Calculated electron affinity, ionisation energy and minimum direct gap for films with (0001) faces

Calculated electron affinity, ionisation energy and minimum direct gap are given for 6 films with (0001) faces. The calculations were done with WC in SIESTA 5.4.2. A separate method, PBE, was used earlier to relax the structures.

```
crystal	crystal structure	film	electron affinity (eV)	ionisation energy (eV)	minimum direct gap (eV)
ZnSnO3(0001)	R-3	4.8 Å	4.1	6.6	2.54
Ge3N4(0001)	P6_3/m	6.2 Å	5.2	6.1	0.94
GaInO3(0001)	R-3	19.1 Å	4.7	6.2	1.48
Rb3As(0001)	P6_3/mmc	5.4 Å	0.6	0.9	0.48
Si3N4(0001)	P6_3/m	5.9 Å	3.9	6.1	2.20
AlGaO3(0001)	R-3	13.4 Å	3.1	6.6	3.52
```

The minimum direct gap ranges from 0.48 eV for Rb3As(0001) to 3.52 eV for AlGaO3(0001). In most cases, a larger minimum direct gap goes with a higher ionisation energy. Exceptions may occur. Against this tendency, the ionisation energy of Si3N4(0001) (6.1 eV) is lower than that of GaInO3(0001) (6.2 eV), although Si3N4(0001) has a larger minimum direct gap (2.20 eV against 1.48 eV).